# Results for crystals of four elements: minimum optical phonon frequency, maximum zone-centre phonon frequency without LO shift, mean nearest-neighbour distance and minimum direct gap

This table contains minimum optical phonon frequency, maximum zone-centre phonon frequency without LO shift, mean nearest-neighbour distance and minimum direct gap of 9 crystals of four elements. The values come from PBEsol calculations run in the unnamed code.

```json
[
  {"crystal": "NaCuRe2O8 (I-4)", "min. optical phonon at Γ (cm⁻¹)": -38.3, "max. phonon at Γ, no LO shift (cm⁻¹)": 1054.50, "mean nearest-neighbour distance (Å)": 1.7997, "minimum direct gap (eV)": 2.0},
  {"crystal": "BaCaTi2O6 (P4mm)", "min. optical phonon at Γ (cm⁻¹)": -89.3, "max. phonon at Γ, no LO shift (cm⁻¹)": 806.76, "mean nearest-neighbour distance (Å)": 2.0511, "minimum direct gap (eV)": 2.3},
  {"crystal": "Al4SeC2S (I-4)", "min. optical phonon at Γ (cm⁻¹)": 157.4, "max. phonon at Γ, no LO shift (cm⁻¹)": 754.99, "mean nearest-neighbour distance (Å)": 2.0780, "minimum direct gap (eV)": 1.4},
  {"crystal": "Lu2MgHfO6 (R3)", "min. optical phonon at Γ (cm⁻¹)": 117.0, "max. phonon at Γ, no LO shift (cm⁻¹)": 660.13, "mean nearest-neighbour distance (Å)": 2.0781, "minimum direct gap (eV)": 4.5},
  {"crystal": "NaLaZr2O6 (Imm2)", "min. optical phonon at Γ (cm⁻¹)": -43.2, "max. phonon at Γ, no LO shift (cm⁻¹)": 779.61, "mean nearest-neighbour distance (Å)": 2.1389, "minimum direct gap (eV)": 3.8},
  {"crystal": "BaCaSn2O6 (Pm)", "min. optical phonon at Γ (cm⁻¹)": -97.6, "max. phonon at Γ, no LO shift (cm⁻¹)": 759.29, "mean nearest-neighbour distance (Å)": 2.1512, "minimum direct gap (eV)": 1.4},
  {"crystal": "SrZr2PbO6 (I-42m)", "min. optical phonon at Γ (cm⁻¹)": -92.1, "max. phonon at Γ, no LO shift (cm⁻¹)": 788.67, "mean nearest-neighbour distance (Å)": 2.1912, "minimum direct gap (eV)": 3.4},
  {"crystal": "Ag5S4NCl2 (Amm2)", "min. optical phonon at Γ (cm⁻¹)": 33.9, "max. phonon at Γ, no LO shift (cm⁻¹)": 514.20, "mean nearest-neighbour distance (Å)": 2.2072, "minimum direct gap (eV)": 0.8},
  {"crystal": "Al2In3SbAs4 (Cm)", "min. optical phonon at Γ (cm⁻¹)": 45.3, "max. phonon at Γ, no LO shift (cm⁻¹)": 343.50, "mean nearest-neighbour distance (Å)": 2.5423, "minimum direct gap (eV)": 0.2}
]
```

The largest mean nearest-neighbour distance in the table belongs to Al2In3SbAs4 (2.5423 Å), the smallest to NaCuRe2O8 (1.7997 Å). Mean nearest-neighbour distance and maximum zone-centre phonon frequency without LO shift tend to move in opposite directions here. Crystals with a larger mean nearest-neighbour distance mostly show a lower maximum zone-centre phonon frequency without LO shift. The tendency does not hold for SrZr2PbO6 compared with Al4SeC2S. With mean nearest-neighbour distance values of 2.1912 Å and 2.0780 Å, their maximum zone-centre phonon frequencies without LO shift are 788.67 cm⁻¹ and 754.99 cm⁻¹, so the maximum zone-centre phonon frequency without LO shift of SrZr2PbO6 is higher.

In the phonon table, negative frequencies stand for imaginary ones. An imaginary frequency means that the structure is not stable in this form.